### Table of minimum direct gaps, crystals of four elements

For 10 crystals of four elements, minimum direct gaps were computed. The method was HSE06@PBE, and the program was GPAW. The table shows the results. The structures used here come from a relaxation with r2SCAN. That step came first. The mean atomic mass is not a calculated result. It follows from the formula.

```
crystal,minimum direct gap (eV),mean atomic mass (u)
La2Y2N3F3 (Pm),3.31,55.5
NaLiMg2F6 (Amm2),9.43,19.3
SiGeSn4O8 (P3m1),2.34,50.3
AlAgW2O8 (P2/c),4.24,52.5
Hf2SiSnO8 (Pm),4.69,52.6
BeCd4Te3Se2 (Cm),1.33,99.9
KSeCN (Pbcm),4.71,36.0
Ta3NbN4O4 (Cm),3.63,63.0
Rb2Au2I5Cl (Cm),1.13,123.5
CdPbTeSe (P3m1),1.47,131.5
```

Where the mean atomic mass is higher, the minimum direct gap is mostly smaller. Hf2SiSnO8 does not follow this. Its mean atomic mass is higher than that of SiGeSn4O8, 52.6 u against 50.3 u. Yet its minimum direct gap is larger: 4.69 eV against 2.34 eV. The minimum direct gap is largest for NaLiMg2F6 (9.43 eV) and smallest for Rb2Au2I5Cl (1.13 eV). These calculations do not show whether all of these crystals can be made. Some exist only on paper.